# Maximum atomic spin moment and gap between filled and empty levels of nitrogen-doped crystals

This table holds calculated maximum atomic spin moment and gap between filled and empty levels for 10 nitrogen-doped crystals. The calculations used LDA and were run in SIESTA 5.4.2. The crystal structures were relaxed beforehand with r2SCAN.

```
crystal,crystal structure,defect,max. spin moment of an atom (μB),gap between filled and empty levels (eV)
InGaZnO4,R3m,"N-doped, cell of 28 atoms",0.550,0.000
PbO2,Pbcn,"N-doped, cell of 24 atoms",0.921,0.000
Sn2SeS3,Imm2,"N-doped, cell of 24 atoms",0.751,0.077
CsIO3,R3m,"N-doped, cell of 45 atoms",0.753,0.102
Tl2O,–,"N-doped, sheet, cell of 36 atoms",0.497,0.130
ZnWO4,P2/c,"N-doped, cell of 24 atoms",0.583,0.149
YPO4,I4_1/amd,"N-doped, cell of 36 atoms",0.654,0.228
SiGeO4,Cmmm,"N-doped, cell of 24 atoms",0.735,0.315
SiO2,P4_2/mnm,"N-doped, cell of 24 atoms",0.732,0.426
Al2SiO5,Pnma,"N-doped, cell of 32 atoms",0.759,0.872
```

- With 0.751 μB and 0.759 μB, the maximum atomic spin moments of N-doped Sn2SeS3 and N-doped Al2SiO5 nearly match. Their gaps between filled and empty levels, 0.077 eV and 0.872 eV, do not.
- In this table the maximum atomic spin moment and the gap between filled and empty levels show no clear relation.
- Splitting the table, the 3 crystals that contain silicon average 0.538 eV in gap between filled and empty levels. The others average 0.098 eV.